### Crystals that contain gadolinium and their calculated maximum atomic spin moment, band gap, Young's modulus and density

Calculations with PBEsol in the unnamed code provide the maximum atomic spin moment, band gap, Young's modulus and density of the 11 crystals that contain gadolinium compiled below.

```
crystal            max. spin moment of an atom (μB)  band gap (eV)  Young's modulus (GPa)  density (g/cm³)
LiGd (CsCl type)                                7.2          0.000                     41             5.42
Gd2O3 (R-3c)                                    6.8          3.128                    148             8.05
GdAs (rock salt)                                6.9          0.000                    126             7.89
Gd2O3 (P-4m2)                                   6.8          1.217                    121             7.57
Gd3YSc4O12 (Pm)                                 6.9          3.352                    220             6.33
Gd3GaO6 (Cm)                                    6.8          2.407                     67             7.14
GdCd (CsCl type)                                7.2          0.000                     60             8.76
GdCu (CsCl type)                                7.0          0.000                     85             8.98
GdGa3O6 (R3)                                    6.8          2.672                    181             7.16
GdYSc2O6 (Pmn2_1)                               6.8          3.435                    221             5.89
Gd3GaO6 (R3)                                    6.9          3.139                    144             7.93
```

The Young's modulus ranges from 41 GPa for LiGd to 221 GPa for GdYSc2O6. In most cases, the band gap is larger where the Young's modulus is higher. GdAs and Gd3GaO6 (Cm) run counter to this trend. The Young's modulus is 126 GPa for GdAs and 67 GPa for Gd3GaO6 (Cm), whereas the band gap is 0.000 eV and 2.407 eV, so that the band gap of GdAs is smaller despite its higher Young's modulus. The 7 crystals that contain oxygen have a mean Young's modulus of 157 GPa, the others one of 78 GPa.